The table below lists the refractive index at 193 nm, density and onset of strong absorption of 9 crystals that contain tellurium. All values were calculated with HSE06 in VASP 6.6.1.

```
crystal	structure	refractive index at 193 nm	density (g/cm³)	onset of absorption above 10 per μm (eV)
AlGaTeS2	Pmm2	2.72	3.7	3.6
AlGaTeS2	Imm2	2.60	3.7	3.6
Al3GaTe2Se2S2	P1	2.53	3.8	3.6
Ga2TeS2	I4_1md	2.55	4.2	3.4
CdCu2SiTe4	Ama2	1.89	5.7	2.0
CdCu2SiTe4	I-4	1.92	5.7	2.1
CdCu2SiTe4	Aem2	1.87	5.7	2.1
CdCu2SiTe4	I-42m	1.97	5.7	2.3
Ge3PbTe4	R3m	1.03	6.4	1.4
```

The lowest refractive index at 193 nm in this set, 1.03, belongs to Ge3PbTe4, and the highest refractive index at 193 nm, 2.72, belongs to AlGaTeS2 (Pmm2). In general, the refractive index at 193 nm tends to be lower where the density is higher. This is a tendency, not a strict rule. The trend does not hold everywhere. Compared with Al3GaTe2Se2S2, Ga2TeS2 has a higher density (4.2 g/cm³ against 3.8 g/cm³), but its refractive index at 193 nm is higher (2.55 against 2.53). For the 4 crystals that contain sulfur, the refractive index at 193 nm averages 2.60. The remaining crystals average 1.74.